Calculated net spin moment per atom, density of states near the Fermi level and Fermi velocity of crystals with the fluorite structure

The table below lists the net spin moment per atom, density of states near the Fermi level and Fermi velocity of 6 crystals with the fluorite structure, calculated with r2SCAN in VASP. The structures used here are those obtained from a relaxation with PBEsol.

| crystal | net moment per atom (μB) | DOS within 0.2 eV of the Fermi level (states/eV per atom) | mean Fermi velocity (×10⁵ m/s) |
|---|---|---|---|
| PrO2 | 0.33 | 1.5 | 0.9 |
| CoRu2 | 0.70 | 1.2 | 3.5 |
| CoAg2 | 0.69 | 0.3 | 9.6 |
| CoNi2 | 1.17 | 1.6 | 1.6 |
| CoRh2 | 1.40 | 1.0 | 3.7 |
| CoCu2 | 0.69 | 0.4 | 7.3 |

Comparing the net spin moment per atom with the density of states near the Fermi level across the table reveals no clear pattern. Although the net spin moment per atom is almost identical for CoRu2 and CoCu2, at 0.70 μB and 0.69 μB, their density of states near the Fermi level differs markedly: 1.2 states/eV per atom against 0.4 states/eV per atom.